The following table holds calculated electron affinity, ionisation energy and band gap for 17 films that contain oxygen. The calculations used LDA and were run in CP2K. The structures entering these calculations are those obtained earlier by relaxation with PBEsol.

```
crystal	crystal structure	film	electron affinity (eV)	ionisation energy (eV)	band gap (eV)
Y2ScAlO6(11-20)	R-3	5.5 Å	2.82	6.42	3.599
MgO(10-10)	P6_3/mmc	15.1 Å	2.48	5.56	3.077
Y2O3(0001)	R-3c	7.5 Å	1.68	4.57	2.892
KLaTiO4(100)	P4/nmm	9.5 Å	2.34	4.76	2.415
Mg2ZnO3(010)	Immm	6.3 Å	2.98	5.31	2.326
ZrO2(010)	P2_1/c	5.2 Å	1.85	4.13	2.281
MgZnO2(11-20)	P3m1	9.8 Å	4.06	6.02	1.965
MgGeO3(100)	C2/m	16.0 Å	4.85	6.67	1.814
TiO2(010)	P2_1/c	7.3 Å	4.21	6.01	1.798
AlInO3(11-20)	R3c	5.2 Å	5.24	6.78	1.546
SnO2(100)	rutile	7.2 Å	6.90	8.37	1.467
Zn3CdO4(11-20)	P3m1	4.9 Å	4.98	6.29	1.309
Cu2O(111)	Pn-3m	4.9 Å	4.87	5.64	0.769
MgPbO3(11-20)	R3c	8.1 Å	6.48	7.13	0.650
AlInCu2O4(10-10)	P-3m1	5.3 Å	4.81	5.41	0.607
Ag2O(111)	Pn-3m	8.1 Å	5.01	5.53	0.519
Cd2SnO4(010)	Pbam	14.9 Å	5.80	6.28	0.476
```

As a tendency, the electron affinity is larger in those crystals whose ionisation energy is higher. Y2ScAlO6(11-20) and Ag2O(111) go against this tendency: Y2ScAlO6(11-20) has the higher ionisation energy of the two (6.42 eV against 5.53 eV), yet its electron affinity, 2.82 eV, is smaller than that of Ag2O(111), 5.01 eV. No crystal here exceeds SnO2(100) in ionisation energy, and none falls below ZrO2(010). A nearly equal ionisation energy, 5.56 eV for MgO(10-10) and 5.53 eV for Ag2O(111), does not mean a similar electron affinity. The values are 2.48 eV and 5.01 eV.